Calculated minimum direct gap and volume per atom are given for 14 crystals of three elements. The calculations were done with SCAN in VASP 6.6.1. The column of mean atomic mass comes from the formula, not from the calculations.

```
crystal      structure  mean atomic mass (u)  minimum direct gap (eV)  volume per atom (Å³)
LiZnN     half-Heusler                  28.8                    1.023                   9.6
NaAlTe2         I4/mcm                  76.3                    1.754                  29.0
Cd2TeSe          P-4m2                 107.8                    0.801                  31.7
In2BP3            P3m1                  55.6                    0.181                  20.8
Sn2SO5            C2/m                  43.7                    3.124                  14.4
InAlSb2            R3m                  96.3                    0.580                  31.9
Si2N2O          Cmc2_1                  20.0                    5.598                  11.8
SnPb3Te4          Cmmm                 156.3                    0.465                  33.7
BaTiS3            Amm2                  56.3                    1.053                  22.8
Zn4Se3S          P-6m2                  66.3                    0.993                  22.7
LiMgP     half-Heusler                  20.7                    3.188                  17.7
GaInP2           P-4m2                  61.6                    1.273                  22.8
Mg2TeS            P3m1                  52.1                    2.080                  27.6
InCuO2            R-3m                  52.6                    1.197                  13.7
```

At the top of the range in minimum direct gap stands Si2N2O, with 5.598 eV. At the bottom stands In2BP3, with 0.181 eV. In most cases, a larger minimum direct gap goes with a lower mean atomic mass. Exceptions may occur. Against this tendency, the mean atomic mass of NaAlTe2 (76.3 u) is higher than that of LiZnN (28.8 u), although NaAlTe2 has a larger minimum direct gap (1.754 eV against 1.023 eV). Cd2TeSe and In2BP3 also go against the tendency. Cd2TeSe has the larger minimum direct gap (0.801 eV against 0.181 eV). Yet its mean atomic mass is higher than that of In2BP3: 107.8 u against 55.6 u. The crystals that contain oxygen number 3. A mean minimum direct gap of 3.306 eV is found for them, against 1.217 eV for the rest.